### Crystals that contain boron: minimum direct gap and mean nearest-neighbour distance

Here we list 9 crystals that contain boron together with their minimum direct gap and mean nearest-neighbour distance. The values are results of PBE calculations that we run in VASP 6.6.1.

```json
[
  {"crystal": "BNO4", "structure": "P3_121", "minimum direct gap (eV)": 5.074, "mean nearest-neighbour distance (Å)": 1.41},
  {"crystal": "SrCaLi8B4O12", "structure": "P2/m", "minimum direct gap (eV)": 4.588, "mean nearest-neighbour distance (Å)": 1.65},
  {"crystal": "Al5Ga2BN8", "structure": "P3m1", "minimum direct gap (eV)": 2.917, "mean nearest-neighbour distance (Å)": 1.85},
  {"crystal": "B2SbAs", "structure": "R3m", "minimum direct gap (eV)": 1.266, "mean nearest-neighbour distance (Å)": 2.13},
  {"crystal": "B8PN7", "structure": "Cm", "minimum direct gap (eV)": 0.781, "mean nearest-neighbour distance (Å)": 1.59},
  {"crystal": "Ca3BN3", "structure": "P4/mmm", "minimum direct gap (eV)": 0.591, "mean nearest-neighbour distance (Å)": 1.91},
  {"crystal": "Al6GaBSb8", "structure": "P-42m", "minimum direct gap (eV)": 0.537, "mean nearest-neighbour distance (Å)": 2.58},
  {"crystal": "GePbB12", "structure": "P4/mmm", "minimum direct gap (eV)": 0.497, "mean nearest-neighbour distance (Å)": 1.89},
  {"crystal": "InBP2", "structure": "P-4m2", "minimum direct gap (eV)": 0.486, "mean nearest-neighbour distance (Å)": 2.19}
]
```

Crystals with a larger mean nearest-neighbour distance mostly have a smaller minimum direct gap. One departure is seen for Al5Ga2BN8, whose mean nearest-neighbour distance of 1.85 Å is larger than the 1.59 Å of B8PN7, while its minimum direct gap of 2.917 eV is larger than the 0.781 eV of B8PN7. The table places Al6GaBSb8 at one end of the mean nearest-neighbour distance range, with 2.58 Å, and BNO4 at the other, with 1.41 Å.